Calculated distance to the site's neighbours and maximum gap near the Fermi level of point defects in crystals that contain zirconium

Here are 10 point defects in crystals that contain zirconium, each with its distance to the site's neighbours and maximum gap near the Fermi level as calculated using PBEsol in VASP.

```
crystal     crystal structure                      defect  mean distance to neighbours (Å)  max. gap near the Fermi level (eV)
ZrHf3O8                  Pmm2  Si-doped, cell of 24 atoms                             1.69                                 4.0
CaZrTa2O8                  C2  Nb-doped, cell of 24 atoms                             1.90                                 3.3
BaZrO3       cubic perovskite  Sc-doped, cell of 40 atoms                             2.10                                 3.3
ZrO2                   Pca2_1                    12.5% Nb                             2.11                                 3.1
Li2ZrMoO6                  R3   V-doped, cell of 40 atoms                             1.90                                 3.0
Ba3Zr2O7               I4/mmm  Cl-doped, cell of 24 atoms                             2.44                                 2.9
ZrHfTi2O8                  Cm                    16.7% Pd                             2.00                                 1.6
Ba3ZrSn2O9             P4/mmm  La-doped, cell of 30 atoms                             2.87                                 1.5
ZrHf4S10                    –                5% As, sheet                             2.67                                 0.7
ZrSe2                       –              7.14% P, sheet                             2.53                                 0.2
```

Of all the crystals here, Si-doped ZrHf3O8 has the largest maximum gap near the Fermi level, at 4.0 eV, and ZrSe2 with 7.14% P the smallest maximum gap near the Fermi level, at 0.2 eV. Where the maximum gap near the Fermi level is larger, the distance to the site's neighbours is usually smaller. One pair that breaks the pattern is Sc-doped BaZrO3 and V-doped Li2ZrMoO6. Although Sc-doped BaZrO3 has a larger maximum gap near the Fermi level (3.3 eV, compared with 3.0 eV for V-doped Li2ZrMoO6), its distance to the site's neighbours is larger (2.10 Å, compared with 1.90 Å).